### Crystals that contain arsenic: minimum direct gap and mean nearest-neighbour distance

For 8 crystals that contain arsenic, we calculated the minimum direct gap and mean nearest-neighbour distance with revTPSS, using VASP 6.6.1. The results are collected in the table that follows. The mean atomic mass in the table is not a result of the calculations. It follows directly from the chemical formula.

| crystal | structure | minimum direct gap (eV) | mean nearest-neighbour distance (Å) | mean atomic mass (u) |
|---|---|---|---|---|
| AlAs | wurtzite | 1.969 | 2.46 | 51 |
| HgAs2O6 | P-31m | 1.512 | 1.92 | 50 |
| Ga3InAs4 | P-43m | 0.248 | 2.49 | 78 |
| GaIn2As2P | I-4m2 | 0.180 | 2.52 | 80 |
| Sr3SbAs | Pm-3m | 0.330 | 3.15 | 92 |
| In2AsP | R3m | 0.147 | 2.59 | 84 |
| Al4SbAs3 | P-43m | 0.768 | 2.50 | 57 |
| Na3AsS4 | I-43m | 1.711 | 2.45 | 34 |

There is a general tendency in the table for a higher mean atomic mass to go along with a smaller minimum direct gap. One exception is Sr3SbAs. Its mean atomic mass of 92 u is higher than the 80 u of GaIn2As2P, but its minimum direct gap, at 0.330 eV, is larger than that of GaIn2As2P, at 0.180 eV.

The largest minimum direct gap belongs to AlAs (1.969 eV), while In2AsP has the smallest (0.147 eV). If we separate the 3 crystals that contain indium from the rest, the mean minimum direct gap comes to 0.192 eV for that group and 1.258 eV for the others.